**Crystals that contain carbon: formation energies**

For 9 crystals that contain carbon, we collect here the formation energies as obtained from RPA@r2SCAN calculations carried out in VASP. All calculations start from crystal structures that were first relaxed with r2SCAN. Unlike the other columns, the mean atomic mass is fixed by the formula and needs no calculation.

```
crystal               formation energy (eV/atom)  mean atomic mass (u)
Ti3CN2 (P-3m1)                             −1.51                    31
Al2InSi3C3N3 (P31m)                        −0.69                    28
TaV3C4 (Pm-3m)                             −0.51                    48
TiWSiC (R3m)                               −0.32                    68
Al2TeC (P-4m2)                             −0.22                    48
HfSiC2 (Pmc2_1)                            −0.21                    58
LiGaC (half-Heusler)                        0.01                    30
Zn2CdC3N6 (C2/m)                            0.03                    30
Ni2BC (C2/m)                                0.21                    35
```

In terms of formation energy, the table spans from Ti3CN2, at −1.51 eV/atom, up to Ni2BC, at 0.21 eV/atom. Knowing the mean atomic mass of a crystal in this set says little about its formation energy. For the 3 entries that contain nitrogen, the mean formation energy comes to −0.72 eV/atom. The other entries average −0.17 eV/atom.

Calculations of this kind do not show whether all of these crystals can be made, and some of them exist only on paper.